This table contains change in volume per atom and distance to the site's neighbours of 10 point defects in crystals that contain molybdenum. The values come from PET-MAD-S 1.6 calculations run in UPET.

| crystal | crystal structure | defect | change in volume (%) | mean distance to neighbours (Å) |
|---|---|---|---|---|
| MoSi2 | P6_222 | B-doped, cell of 27 atoms | −1.64 | 2.544 |
| W2MoSi4Ge2 | Fmm2 | V-doped, cell of 27 atoms | −0.74 | 2.603 |
| Mo | bcc | 6.25% Re | −0.39 | 2.732 |
| CrMoCN | P-6m2 | O-doped, cell of 32 atoms | −0.09 | 2.162 |
| TiMo7N8 | P3m1 | C-doped, cell of 32 atoms | 0.59 | 2.152 |
| WMo3C4 | Imm2 | Ta-doped, cell of 32 atoms | 0.64 | 2.240 |
| WMo | CsCl type | 25% Nb | 0.76 | 2.751 |
| WMo3N4 | P3m1 | 12.5% O | 2.09 | 2.406 |
| Mo5Si3 | I4/mcm | 8.33% In | 2.26 | 2.690 |
| MoSi2C3 | P3m1 | 25% In | 8.28 | 2.170 |

In this table, distance to the site's neighbours and change in volume per atom appear unrelated.